Results for crystals that contain silicon: density and volume per atom

For 17 crystals that contain silicon, the following table gives the density and volume per atom as calculated with PET-OMat-S in UPET 0.3.1. Unlike the other values, the mean atomic mass follows from the formula and requires no calculation.

| crystal | density (g/cm³) | volume per atom (Å³) | mean atomic mass (u) |
|---|---|---|---|
| Pt8Si5Ge3 (Cm) | 12.5 | 15.9 | 119.9 |
| CoPt2Mo3Si3 (P3m1) | 9.4 | 16.2 | 91.2 |
| TiCo6SiGe5 (P-6m2) | 7.9 | 12.8 | 61.0 |
| Ti4PdPt3Si8 (Pm) | 7.3 | 15.8 | 69.2 |
| CeAg2Si2 (I4/mmm) | 7.1 | 19.2 | 82.4 |
| HfSiGe2O8 (I-4) | 6.7 | 9.9 | 40.0 |
| HfSiO4 (P2/c) | 6.6 | 11.3 | 45.1 |
| HfSi4C5 (P3m1) | 5.0 | 11.6 | 35.1 |
| Si3Ge3Sn4 (Imm2) | 4.7 | 27.4 | 77.7 |
| Si4Ge9Sn3 (P3m1) | 4.6 | 25.1 | 70.1 |
| GeSiC2 (C2/m) | 4.5 | 11.4 | 31.2 |
| SiSn (P6_3/mmc) | 4.4 | 27.9 | 73.4 |
| Si2Sn (Cm) | 3.9 | 25.1 | 58.3 |
| Si5GeC6 (P3m1) | 3.7 | 10.8 | 23.8 |
| Si3Ge (C2) | 3.4 | 19.1 | 39.2 |
| SnSiO4 (C2) | 3.1 | 18.8 | 35.1 |
| MgAlSi4 (P2/m) | 2.4 | 18.6 | 27.3 |

Where the mean atomic mass is higher, the density is mostly higher too. SiSn and HfSiGe2O8 go against this tendency: SiSn has the higher mean atomic mass (73.4 u against 40.0 u), yet its density is lower (4.4 g/cm³ against 6.7 g/cm³). Although the atoms of SiSn are heavier than those of HfSiGe2O8, SiSn has the lower density. The volume per atom explains this: 27.9 Å³ for SiSn against 9.9 Å³ for HfSiGe2O8. Of the crystals in the table, 3 contain platinum. Their mean density is 9.7 g/cm³, that of the others 4.9 g/cm³. The density is highest for Pt8Si5Ge3, at 12.5 g/cm³, and lowest for MgAlSi4, at 2.4 g/cm³.